**Computed elastic constant C44, mean nearest-neighbour distance and Poisson's ratio of selected crystals of space group P-3m1**

Using MACE 0.3.16 at the MACE-MPA-0 level, we calculated the elastic constant C44, mean nearest-neighbour distance and Poisson's ratio of 17 crystals of space group P-3m1. The values are listed below. The mean atomic mass needs no calculation, since it follows from the formula alone.

```
crystal       C44 (GPa)  mean atomic mass (u)  mean nearest-neighbour distance (Å)  Poisson's ratio
ScAl3O6          138.13                 22.19                               1.9090             0.28
AlGaCu2O4         35.18                 35.97                               1.8988             0.31
LuYAl2O6         138.57                 41.38                               1.9403             0.29
Al2GaInS6         39.38                 43.09                               2.4156             0.34
Fe3Co4Ni2Si3      47.33                 50.41                               2.4165             0.39
Y2InN3            76.04                 55.78                               2.4149             0.26
Nb3CS2            54.80                 59.14                               2.4025             0.32
YIn2N3            67.59                 60.09                               2.3880             0.27
VMnAs2           118.89                 63.93                               2.5008             0.15
ZrPb2O6           84.49                 66.85                               2.2722             0.27
Ta2VC3           222.94                 74.81                               2.1756             0.25
Sn6SeS5           33.25                 79.29                               2.9389             0.34
SrAu2SnO4         12.83                 83.03                               2.0936             0.36
Sn3Se2S           33.30                 91.02                               2.9792             0.33
Hf3C2N           191.05                 95.58                               2.2801             0.22
In3Te2S           20.03                105.29                               2.9945             0.28
PdPtTe2           13.16                139.18                               2.8288             0.42
```

The elastic constant C44 and the Poisson's ratio broadly move in opposite directions. A crystal with a higher elastic constant C44 will usually have a lower Poisson's ratio, though not always. Compare Fe3Co4Ni2Si3 with In3Te2S: Fe3Co4Ni2Si3 has the higher elastic constant C44 (47.33 GPa against 20.03 GPa) but the higher Poisson's ratio (0.39 against 0.28). The elastic constant C44 ranges from 12.83 GPa for SrAu2SnO4 to 222.94 GPa for Ta2VC3. Averaged over the 3 crystals that contain carbon, the elastic constant C44 is 156.26 GPa. The remaining crystals average 61.30 GPa.